### Maximum atomic spin moments of crystals that contain selenium

The table lists the maximum atomic spin moments of 6 crystals that contain selenium, calculated with PBE in PySCF. Structural relaxation preceded these calculations and used rev-vdW-DF2. Unlike the other columns, the mean atomic mass follows directly from the formula.

```
crystal  structure  max. spin moment of an atom (μB)  mean atomic mass (u)
ReWSe4       P-6m2                             0.508                114.32
CrSe2         Pa-3                             2.930                 69.98
CrSe2    CdI2 type                             2.886                 69.98
ReSnSe4       P2/m                             0.982                103.47
ReMoSe4      P-6m2                             0.455                 99.67
CrSe2        Fd-3m                             2.893                 69.98
```

The mean atomic mass mostly falls as the maximum atomic spin moment rises across the table. ReWSe4 runs against this: its maximum atomic spin moment is larger than that of ReMoSe4 (0.508 μB against 0.455 μB), yet its mean atomic mass is higher (114.32 u against 99.67 u). The 3 crystals that contain rhenium have a mean maximum atomic spin moment of 0.648 μB. The others average 2.903 μB. The maximum atomic spin moment ranges from 0.455 μB for ReMoSe4 to 2.930 μB for CrSe2 (Pa-3).